For this exercise we took 14 films with (0001) faces and calculated their minimum direct gap, mean nearest-neighbour distance and ionisation energy with PBE, using GPAW. The results are in the table.

| crystal | crystal structure | film | minimum direct gap (eV) | mean nearest-neighbour distance (Å) | ionisation energy (eV) |
|---|---|---|---|---|---|
| Al2O3(0001) | R-3c | 8.7 Å | 4.70 | 1.8138 | 6.5 |
| MgO(0001) | P6_3/mmc | 10.6 Å | 3.44 | 2.0340 | 5.5 |
| GeO2(0001) | P3_121 | 9.6 Å | 3.41 | 1.7705 | 8.2 |
| Y2O3(0001) | R-3c | 5.1 Å | 2.38 | 2.1067 | 3.3 |
| Si2SeO3(0001) | – | 7 Å, Se at the surface | 2.35 | 1.7112 | 6.4 |
| Al2Rh4S9(0001) | – | 8 Å, Al at the surface | 1.18 | 2.3373 | 6.1 |
| In2O3(0001) | R-3c | 4.9 Å | 1.15 | 2.0471 | 5.6 |
| In2Rh4S9(0001) | – | 8 Å, In at the surface | 1.08 | 2.3589 | 5.4 |
| Cu6Ag2SO3(0001) | – | 12 Å, S at the surface | 0.99 | 1.9690 | 5.2 |
| Cu6Ag2SeO3(0001) | – | 12 Å, Se at the surface | 0.96 | 1.9813 | 5.0 |
| Na3P(0001) | P6_3/mmc | 13.3 Å | 0.47 | 2.9004 | 2.7 |
| Rh2S3(0001) | – | 8 Å, Rh at the surface | 0.46 | 2.2901 | 5.1 |
| TiC(0001) | P6_3/mmc | 8.6 Å | 0.45 | 2.0768 | 4.5 |
| TlMo3Te3(0001) | P6_3/m | 9.2 Å | 0.17 | 2.7891 | 4.5 |

When we sorted the crystals by minimum direct gap, the ionisation energy mostly rose along with it: where the minimum direct gap was larger, the ionisation energy was usually higher too. The trend breaks for Y2O3(0001) and Cu6Ag2SO3(0001). Although the minimum direct gap of Y2O3(0001) is larger (2.38 eV, compared with 0.99 eV for Cu6Ag2SO3(0001)), the ionisation energy of Y2O3(0001) is lower (3.3 eV, compared with 5.2 eV). The mean minimum direct gap was 2.42 eV for the 8 crystals that contain oxygen and 0.64 eV for all the others. The minimum direct gap alone did not fix the ionisation energy. For example, Y2O3(0001) (2.38 eV) and Si2SeO3(0001) (2.35 eV) were very close in minimum direct gap, but their ionisation energy values, 3.3 eV and 6.4 eV, were clearly apart. Of all the crystals, Al2O3(0001) had the largest minimum direct gap (4.70 eV), while TlMo3Te3(0001) had the smallest (0.17 eV).